Here we compare 8 crystals that contain vanadium. For each one the table gives the density and Fermi velocity. The values come from PBEsol calculations in the unnamed plane-wave code.

```
crystal  structure  density (g/cm³)  mean Fermi velocity (×10⁵ m/s)
Ta3V          P2/m             14.8                             3.7
VW3           Cmmm             16.6                             6.2
VW            Cmmm             13.6                             5.1
VCd3        I4/mmm              8.4                             3.4
MgVN2         P3m1              4.2                             1.2
V2Al        I4/mmm              5.2                             2.8
VCoSi2      P4/mmm              6.0                             2.0
LuVMo2        P2/m             10.5                             3.7
```

- At the top of the Fermi velocity scale stands VW3, with 6.2 ×10⁵ m/s. At the bottom stands MgVN2, with 1.2 ×10⁵ m/s.
- Crystals with a higher density mostly have a higher Fermi velocity as well.
- An exception is Ta3V against VW: Ta3V has the higher density of the two (14.8 g/cm³ against 13.6 g/cm³), yet its Fermi velocity of 3.7 ×10⁵ m/s is lower than that of VW (5.1 ×10⁵ m/s).